The table lists 7 crystals that contain manganese with their degree of spin polarisation near the Fermi level and maximum atomic spin moment. All values were calculated with LDA in ABINIT. Before these calculations, all structures had been relaxed with PBEsol.

| crystal | structure | degree of spin polarisation (%) | max. spin moment of an atom (μB) |
|---|---|---|---|
| MnBi | NiAs type | 0.4 | 3.1 |
| MnB2 | P6/mmm | 2.9 | 1.6 |
| Mn3AlC | Pm-3m | 30.9 | 1.2 |
| MnRu | CsCl type | 62.3 | 2.7 |
| MnCo2Si | Heusler | 66.5 | 2.8 |
| BaMnPF | P4/nmm | 72.2 | 1.2 |
| Mn2CoSb | F-43m | 95.0 | 2.8 |

Of all crystals here, Mn2CoSb has the highest degree of spin polarisation near the Fermi level. Its value is 95.0 %. The lowest degree of spin polarisation near the Fermi level belongs to MnBi, with 0.4 %. No clear pattern connects the maximum atomic spin moment with the degree of spin polarisation near the Fermi level in this table.